Listed below are 9 aluminium-doped crystals with their maximum gap near the Fermi level, change in volume per atom and distance to the site's neighbours, as calculated with r2SCAN in the unnamed code.

| crystal | crystal structure | defect | max. gap near the Fermi level (eV) | change in volume (%) | mean distance to neighbours (Å) |
|---|---|---|---|---|---|
| ZnTe | zinc blende | Al-doped, cell of 32 atoms | 1.714 | 1.3 | 2.689 |
| MgZn2Hg2Te5 | I-4m2 | Al-doped, cell of 50 atoms | 0.634 | 0.3 | 2.661 |
| Si4Sn | R3m | Al-doped, cell of 40 atoms | 0.331 | 0.4 | 2.447 |
| Si3Ge | P3m1 | Al-doped, cell of 36 atoms | 0.556 | 0.7 | 2.437 |
| Zn2SeS | R3m | Al-doped, cell of 28 atoms | 1.963 | 1.9 | 2.346 |
| Ga2S3 | P6_1 | Al-doped, cell of 30 atoms | 2.372 | -0.1 | 2.268 |
| YGaO3 | P6_3cm | Al-doped, cell of 30 atoms | 3.761 | -0.8 | 1.902 |
| CdO | P4_2/mnm | Al-doped, cell of 32 atoms | 0.286 | -2.8 | 1.797 |
| MgZnO2 | Pmn2_1 | Al-doped, cell of 32 atoms | 2.384 | 0.1 | 1.794 |

The table showed a tendency for crystals of larger distance to the site's neighbours to have a larger change in volume per atom. The tendency did not hold for Al-doped MgZn2Hg2Te5 and Al-doped Zn2SeS. With a larger distance to the site's neighbours (2.661 Å against 2.346 Å), Al-doped MgZn2Hg2Te5 nevertheless had the smaller change in volume per atom of the two (0.3 % against 1.9 %).